## Computed minimum direct gap and formation energy of crystals of space group P2_1/c

This table holds minimum direct gap and formation energy of 8 crystals of space group P2_1/c. None of it is measured. I calculated everything with PBE in VASP. The mean atomic mass is not computed. I derived it from the formula.

| crystal | mean atomic mass (u) | minimum direct gap (eV) | formation energy (eV/atom) |
|---|---|---|---|
| LuTaO4 | 69.99 | 3.78 | -3.2117 |
| GePSe3 | 68.10 | 1.46 | -0.1379 |
| Y2ZrHgO6 | 56.56 | 2.44 | -2.8089 |
| SnPS3 | 49.17 | 1.89 | -0.3546 |
| Y2ZrCdO6 | 47.74 | 2.03 | -2.9471 |
| Y2ZrZnO6 | 43.04 | 2.81 | -3.0751 |
| YNbO4 | 40.97 | 2.17 | -3.1216 |
| ScAl2InO6 | 30.97 | 1.93 | -2.6008 |

LuTaO4 has the largest minimum direct gap in the table, 3.78 eV. GePSe3 has the smallest, 1.46 eV. Where the minimum direct gap is larger, the formation energy is mostly lower. Compare Y2ZrHgO6 and Y2ZrCdO6. The minimum direct gap of Y2ZrHgO6 is larger (2.44 eV against 2.03 eV), but its formation energy, -2.8089 eV/atom, is higher than that of Y2ZrCdO6, -2.9471 eV/atom. In the series Y2ZrZnO6 2.81 eV, Y2ZrCdO6 2.03 eV, Y2ZrHgO6 2.44 eV, one element steps down its group, but the minimum direct gap does not move in one direction.